In this example, 6 gallium-doped crystals are compared. Their distance to the site's neighbours, change in volume per atom and maximum gap near the Fermi level were calculated with PBEsol, using VASP.

| crystal | crystal structure | defect | mean distance to neighbours (Å) | change in volume (%) | max. gap near the Fermi level (eV) |
|---|---|---|---|---|---|
| Cd3HgS4 | P-43m | Ga-doped, cell of 32 atoms | 2.324 | -0.5 | 0.6 |
| Si3Ge3N8 | Imm2 | Ga-doped, cell of 28 atoms | 2.028 | 2.0 | 1.7 |
| SiC | P6_3mc | Ga-doped, cell of 32 atoms | 1.989 | 1.1 | 1.8 |
| BeO | P4_2/mnm | Ga-doped, cell of 32 atoms | 1.969 | 5.7 | 4.6 |
| CdSnO3 | C2/m | Ga-doped, cell of 30 atoms | 1.891 | -0.7 | 0.6 |
| ZrGeO4 | I4_1/a | Ga-doped, cell of 24 atoms | 1.860 | 0.9 | 3.9 |

The smallest change in volume per atom in this set, -0.7 %, belongs to Ga-doped CdSnO3, and the largest change in volume per atom, 5.7 %, belongs to Ga-doped BeO. A larger maximum gap near the Fermi level mostly goes with a larger change in volume per atom in this table, but not in every case. The trend does not hold everywhere. Compared with Ga-doped Si3Ge3N8, Ga-doped ZrGeO4 has a larger maximum gap near the Fermi level (3.9 eV against 1.7 eV), but its change in volume per atom is smaller (0.9 % against 2.0 %).